### Table of density and mean nearest-neighbour distance for crystals that contain arsenic

Each row of the table corresponds to one of 16 crystals that contain arsenic and gives its density and mean nearest-neighbour distance. The values were calculated with PBEsol using VASP 6.6.1.

| crystal | structure | density (g/cm³) | mean nearest-neighbour distance (Å) |
|---|---|---|---|
| Mg2AsCl | R3m | 2.544 | 2.5311 |
| Ca2AsP5 | Cm | 3.256 | 2.3936 |
| K3Na3Cu6As4 | Cm | 4.167 | 2.6755 |
| Al3BiAsP | Imm2 | 4.444 | 2.4832 |
| Al7GaAs8 | C2/m | 4.896 | 2.6204 |
| Al3SbAs2 | P2/m | 4.917 | 2.6634 |
| GaInAsP | P222_1 | 5.035 | 2.4493 |
| Ga6Sb2As3P | P1 | 5.289 | 2.4442 |
| AlIn5As6 | P-4m2 | 5.330 | 2.5958 |
| In4B4AsP3N4 | P3m1 | 5.396 | 1.8187 |
| CdGeAs2 | P-4m2 | 5.510 | 2.5150 |
| AlTlAsP | Pmm2 | 5.649 | 2.4661 |
| CoAsO3 | R3c | 5.836 | 1.9020 |
| SrPdAs | P6_3/mmc | 6.430 | 2.7384 |
| In2BAsN2 | Imm2 | 6.445 | 1.8606 |
| MnAs | rock salt | 6.659 | 2.5299 |

Among the crystals listed, the highest density belongs to MnAs (6.659 g/cm³) and the lowest density to Mg2AsCl (2.544 g/cm³). There is no evident connection between the density and the mean nearest-neighbour distance of the crystals listed here. It should be kept in mind that calculations like these cannot tell whether all of the crystals can be made, and some of them have so far existed only on paper.